## Calculated mean nearest-neighbour distance and density of states near the Fermi level of single layers

The following table gives the mean nearest-neighbour distance and density of states near the Fermi level of 7 single layers, as calculated in Quantum ESPRESSO with rev-vdW-DF2.

```
crystal	mean nearest-neighbour distance (Å)	DOS within 0.2 eV of the Fermi level (states/eV per atom)
BaSnTeSe2	2.9750	1.226
SrSnTeSe2	2.9097	1.047
CaSnTeSe2	2.8366	0.879
Ti3Te2Se4	2.6001	0.388
HfTeSe	2.7402	0.248
Ga2GeSe4	2.5715	0.213
Zr3Te2Se4	2.7397	0.198
```

- The highest density of states near the Fermi level in the table belongs to BaSnTeSe2 (1.226 states/eV per atom), and the lowest belongs to Zr3Te2Se4 (0.198 states/eV per atom).
- In most cases, a larger mean nearest-neighbour distance goes together with a higher density of states near the Fermi level.
- Compare HfTeSe and Ti3Te2Se4: the mean nearest-neighbour distance is larger for HfTeSe (2.7402 Å as opposed to 2.6001 Å), yet the density of states near the Fermi level of HfTeSe is lower, at 0.248 states/eV per atom against 0.388 states/eV per atom.
- The 3 crystals that contain tin have a mean density of states near the Fermi level of 1.051 states/eV per atom. For the others, the mean is 0.262 states/eV per atom.